### Crystals of space group I-42d: elastic constant C44, elastic constant C13 and Poisson's ratio from calculation

Using VASP, the elastic constant C44, elastic constant C13 and Poisson's ratio of the 11 crystals of space group I-42d collected in this table were computed with PBEsol.

| crystal | C44 (GPa) | C13 (GPa) | Poisson's ratio |
|---|---|---|---|
| CdCN2 | 13.5 | 65.31 | 0.392 |
| KGaS2 | 17.2 | 23.43 | 0.348 |
| AgInTe2 | 20.1 | 38.62 | 0.354 |
| TlAgS2 | 21.5 | 52.42 | 0.384 |
| GeS2 | 25.5 | 23.25 | 0.230 |
| InCuTe2 | 28.5 | 41.99 | 0.320 |
| InAlSb2 | 32.0 | 37.06 | 0.281 |
| AlCuTe2 | 34.0 | 46.98 | 0.308 |
| GaCuTe2 | 35.5 | 44.45 | 0.295 |
| MgGeAs2 | 36.3 | 47.73 | 0.310 |
| BeSnSb2 | 37.7 | 36.15 | 0.252 |

At the upper end of the range of Poisson's ratio lies CdCN2 with 0.392, and at the lower end GeS2 with 0.230. Moving to entries with a higher elastic constant C44, one usually finds that the Poisson's ratio is lower. This does not hold for MgGeAs2 compared with GeS2. With a higher elastic constant C44, 36.3 GPa versus 25.5 GPa, MgGeAs2 nonetheless has a higher Poisson's ratio, 0.310 versus 0.230. The series AlCuTe2 0.308, GaCuTe2 0.295, InCuTe2 0.320 shows no consistent rise or fall of the Poisson's ratio as one element is exchanged for those below it in its group.